Listed below are 11 crystals that contain scandium with their elastic constant C11, volume per atom and longitudinal speed of sound, each worked out in Quantum ESPRESSO with PBEsol.

```json
[
  {"crystal": "ScAl2", "structure": "cubic Laves", "C11 (GPa)": 200, "volume per atom (Å³)": 17.704, "longitudinal speed of sound (km/s)": 7.9},
  {"crystal": "ScGaIn2N4", "structure": "R-3m", "C11 (GPa)": 356, "volume per atom (Å³)": 11.400, "longitudinal speed of sound (km/s)": 6.8},
  {"crystal": "Sc3TlN", "structure": "Pm-3m", "C11 (GPa)": 237, "volume per atom (Å³)": 17.212, "longitudinal speed of sound (km/s)": 5.9},
  {"crystal": "ScPO4", "structure": "I4_1/amd", "C11 (GPa)": 288, "volume per atom (Å³)": 10.449, "longitudinal speed of sound (km/s)": 8.7},
  {"crystal": "ScBi", "structure": "rock salt", "C11 (GPa)": 151, "volume per atom (Å³)": 26.152, "longitudinal speed of sound (km/s)": 3.7},
  {"crystal": "LaScO3", "structure": "P-6m2", "C11 (GPa)": 157, "volume per atom (Å³)": 18.292, "longitudinal speed of sound (km/s)": 6.3},
  {"crystal": "ScPt3", "structure": "Cu3Au type", "C11 (GPa)": 337, "volume per atom (Å³)": 15.369, "longitudinal speed of sound (km/s)": 4.7},
  {"crystal": "Sc2AlN3", "structure": "P-3m1", "C11 (GPa)": 455, "volume per atom (Å³)": 10.205, "longitudinal speed of sound (km/s)": 10.1},
  {"crystal": "Sc3PbB", "structure": "Pm-3m", "C11 (GPa)": 200, "volume per atom (Å³)": 19.794, "longitudinal speed of sound (km/s)": 5.5},
  {"crystal": "KScO2", "structure": "R-3m", "C11 (GPa)": 233, "volume per atom (Å³)": 13.404, "longitudinal speed of sound (km/s)": 7.4},
  {"crystal": "ScAlO3", "structure": "R3c", "C11 (GPa)": 386, "volume per atom (Å³)": 9.693, "longitudinal speed of sound (km/s)": 9.0}
]
```

- The volume per atom ranges from 9.693 Å³ for ScAlO3 up to 26.152 Å³ for ScBi.
- A larger volume per atom mostly goes with a lower elastic constant C11 in this table, although the trend is not strict.
- Not every crystal fits, though. ScGaIn2N4 has a larger volume per atom than ScPO4 (11.400 Å³ against 10.449 Å³), yet a higher elastic constant C11 (356 GPa against 288 GPa).